Formation energy, elastic constant C44, elastic constant C11 and volume per atom for a set of crystals of space group P6/mmm that contain silicon

We calculated the formation energy, elastic constant C44, elastic constant C11 and volume per atom of 6 crystals of space group P6/mmm that contain silicon with SevenNet-l3i5 in SevenNet 0.13.0 and give the results in the table.

| crystal | formation energy (eV/atom) | C44 (GPa) | C11 (GPa) | volume per atom (Å³) |
|---|---|---|---|---|
| LaCo3Si2 | -0.66 | 69.3 | 222 | 14.60 |
| TiCo6Si6 | -0.59 | 80.8 | 289 | 11.77 |
| LaFe3Si2 | -0.50 | 60.2 | 205 | 14.70 |
| MgCo6Si6 | -0.48 | 63.1 | 271 | 11.98 |
| LaZn3Si2 | -0.22 | 22.5 | 80 | 18.47 |
| AgRu3Si2 | -0.02 | 73.2 | 224 | 15.86 |

Sorting by elastic constant C11 roughly sorts by elastic constant C44 as well, in the same direction. Compare MgCo6Si6 and LaCo3Si2: the elastic constant C11 is 271 GPa for MgCo6Si6 and 222 GPa for LaCo3Si2, while the elastic constant C44 is 63.1 GPa and 69.3 GPa. So here the higher elastic constant C11 goes with the lower elastic constant C44. The highest elastic constant C44 in the set belongs to TiCo6Si6 at 80.8 GPa, the lowest to LaZn3Si2 at 22.5 GPa.